The following values of density of states near the Fermi level and work function were obtained by calculation for 11 films with (111) faces. All calculations used r2SCAN as implemented in VASP 6.6.1. Structural relaxation had been carried out earlier with PBE, not with the method of these calculations.

```
crystal,crystal structure,film,DOS within 0.2 eV of the Fermi level (states/eV per atom),work function (eV)
LiZn(111),–,"14 Å, Li at the surface",0.32,2.9
Cu(111),fcc,4.2 Å,0.33,4.7
Ir2P(111),antifluorite,19.4 Å,0.34,5.0
TiH2(111),fluorite,10.2 Å,0.66,4.1
TaIr3(111),Cu3Au type,9.1 Å,0.78,5.3
LaBi3(111),Cu3Au type,5.8 Å,0.82,3.8
K(111),bcc,21.4 Å,0.83,2.1
ZrIr3(111),Cu3Au type,11.5 Å,0.92,4.7
Ru(111),fcc,8.8 Å,1.63,4.9
CeSn3(111),–,"8 Å, Ce at the surface",1.71,3.9
Zr3Al(111),Cu3Au type,5.1 Å,1.94,4.0
```

The largest work function in the table is that of TaIr3(111), at 5.3 eV, and the smallest is that of K(111), at 2.1 eV. No clear connection between the density of states near the Fermi level and the work function is apparent in these data.

For the 3 entries that contain iridium, the mean work function comes to 5.0 eV. The rest of the table averages 3.8 eV. LaBi3(111) and K(111) have nearly the same density of states near the Fermi level (0.82 states/eV per atom and 0.83 states/eV per atom) but clearly different values of work function (3.8 eV and 2.1 eV).